Below, 6 sheets that contain phosphorus are compared by their layer spacing and interlayer binding energy, each calculated with rev-vdW-DF2 as implemented in VASP.

```
crystal                          form  layer spacing (Å)  binding energy of the two layers (J/m²)
CrPI     turned 180°, P over a hollow              5.941                                    0.536
BP          parallel, B over a hollow              3.621                                    0.313
CrPCl           turned 180°, P over P              5.737                                    0.281
Ti2PTe2          parallel, Te over Te             10.246                                    0.256
LuTlPI        turned 180°, Tl over Lu              8.600                                    0.218
SrPbPI            parallel, Pb over I              9.257                                    0.163
```

Among these crystals, CrPI has the highest interlayer binding energy at 0.536 J/m², while SrPbPI has the lowest at 0.163 J/m². Broadly, crystals with a larger layer spacing tend to have a lower interlayer binding energy. CrPI does not fit this tendency: its layer spacing is larger than that of BP (5.941 Å against 3.621 Å), yet its interlayer binding energy is higher (0.536 J/m² against 0.313 J/m²).